## Fermi velocity and density of states near the Fermi level of crystals of two elements

This table gives calculated Fermi velocity and density of states near the Fermi level for 20 crystals of two elements. The method is PBE, and the calculations were done in FLEUR MaX-R8.1. The structures come from an earlier relaxation with PBEsol. The mean atomic mass is taken from the formula of each crystal. It is not a result of the calculations.

\begin{tabular}{lrrr}
\hline
crystal & mean atomic mass (u) & mean Fermi velocity (×10⁵ m/s) & DOS within 0.2 eV of the Fermi level (states/eV per atom) \\
\hline
WMo3 (Immm) & 117.92 & 7.37 & 0.6 \\
TaC (rock salt) & 96.48 & 9.66 & 0.3 \\
NiSi2 (fluorite) & 38.29 & 6.61 & 0.3 \\
MgNi (CsCl type) & 41.50 & 4.09 & 0.6 \\
TiW3 (Cmmm) & 149.85 & 4.75 & 0.8 \\
NaHg2 (P6/mmm) & 141.39 & 9.47 & 0.3 \\
NaAu (Fd-3m) & 109.98 & 7.51 & 0.3 \\
RhO2 (fluorite) & 44.97 & 4.56 & 0.5 \\
CuAu2 (P-3m1) & 152.50 & 11.49 & 0.3 \\
InSn (C2/m) & 116.76 & 13.22 & 0.5 \\
Nb2C (CdI2 type) & 65.94 & 3.01 & 0.5 \\
TiW3 (R-3m) & 149.85 & 4.79 & 0.9 \\
Nb2Cu (P4/mmm) & 83.12 & 4.45 & 0.7 \\
Hf3Nb (Pmm2) & 157.09 & 3.48 & 0.9 \\
Co3Ir (P-6m2) & 92.25 & 2.67 & 1.2 \\
NiMo (R-3m) & 77.32 & 4.19 & 1.2 \\
YSe (rock salt) & 83.94 & 8.53 & 0.5 \\
CuRu3 (Cu3Au type) & 91.69 & 3.13 & 1.5 \\
HfTi3 (P-6m2) & 80.52 & 2.53 & 1.0 \\
CoMo3 (Immm) & 86.70 & 3.69 & 1.0 \\
\hline
\end{tabular}

- At one end of the Fermi velocity column stands InSn with 13.22 ×10⁵ m/s. At the other end stands HfTi3 with 2.53 ×10⁵ m/s.
- The density of states near the Fermi level mostly runs against the Fermi velocity. A higher Fermi velocity usually comes with a lower density of states near the Fermi level.
- Compare TiW3 (R-3m) with Nb2C. With 4.79 ×10⁵ m/s against 3.01 ×10⁵ m/s, TiW3 (R-3m) has the higher Fermi velocity. Its density of states near the Fermi level, however, is higher, at 0.9 states/eV per atom against 0.5 states/eV per atom.